**Table of change in volume per atom and distance to the site's neighbours: point defects in crystals that contain gallium**

The following table holds 9 point defects in crystals that contain gallium together with their change in volume per atom and distance to the site's neighbours, all calculated by me with PBE+D3(BJ) in the unnamed code.

| crystal | crystal structure | defect | change in volume (%) | mean distance to neighbours (Å) |
|---|---|---|---|---|
| Ga4TeSe2S | P3m1 | I-doped, cell of 32 atoms | 3.274 | 2.8095 |
| GaCuS2 | Pmn2_1 | Br-doped, cell of 32 atoms | 2.907 | 2.7216 |
| GaInTeSe | R3m | 25% Si | -0.814 | 2.6534 |
| Ga2GeSe | R3m | Sn-doped, cell of 64 atoms | 0.954 | 2.6265 |
| Al3Ga5Se8 | P3m1 | 16.7% Cd | 0.309 | 2.6213 |
| Ga3InS4 | P3m1 | 2.78% Cl | 0.359 | 2.5459 |
| GaIn3Se4 | P3m1 | P-doped, cell of 32 atoms | -1.069 | 2.5029 |
| Ga3InSe4 | P2_1/m | Si-doped, cell of 32 atoms | -1.550 | 2.3956 |
| GaS | P6_3mc | P-doped, cell of 48 atoms | -0.561 | 2.3040 |

Crystals with a larger distance to the site's neighbours mostly have a larger change in volume per atom as well. I note an exception in GaInTeSe with 25% Si and Ga3InS4 with 2.78% Cl: GaInTeSe with 25% Si has the larger distance to the site's neighbours (2.6534 Å, against 2.5459 Å for Ga3InS4 with 2.78% Cl), while its change in volume per atom of -0.814 % is smaller than the 0.359 % of Ga3InS4 with 2.78% Cl. Among these crystals, the distance to the site's neighbours of I-doped Ga4TeSe2S is largest, at 2.8095 Å, while that of P-doped GaS is smallest, at 2.3040 Å.